This table collects calculated volume per atom, longitudinal speed of sound, transverse speed of sound and elastic constant C13 for 6 crystals of three elements, obtained with CHGNet 0.3.0 as implemented in the chgnet package.

\begin{tabular}{lrrrrr}
\hline
crystal & structure & volume per atom (Å³) & longitudinal speed of sound (km/s) & transverse speed of sound (km/s) & C13 (GPa) \\
\hline
K2SnF6 & P-3m1 & 16.81 & 2.8 & 1.3 & 12.30 \\
MoTe2O9 & P4/mmm & 14.19 & 7.9 & 4.5 & 16.05 \\
Cd5CoO6 & P3m1 & 16.25 & 4.4 & 1.9 & 69.98 \\
HfNiO3 & R-3 & 11.52 & 5.0 & 2.5 & 89.49 \\
Mn3SeO6 & R-3 & 11.82 & 6.1 & 2.9 & 101.47 \\
In6MoO12 & R-3 & 12.76 & 5.3 & 2.4 & 102.05 \\
\hline
\end{tabular}

For volume per atom, the extremes are K2SnF6 with 16.81 Å³ and HfNiO3 with 11.52 Å³. Crystals with a larger volume per atom mostly have a lower elastic constant C13. This does not hold for In6MoO12 and HfNiO3. The volume per atom of In6MoO12 is larger (12.76 Å³ against 11.52 Å³), while its elastic constant C13 is higher (102.05 GPa against 89.49 GPa).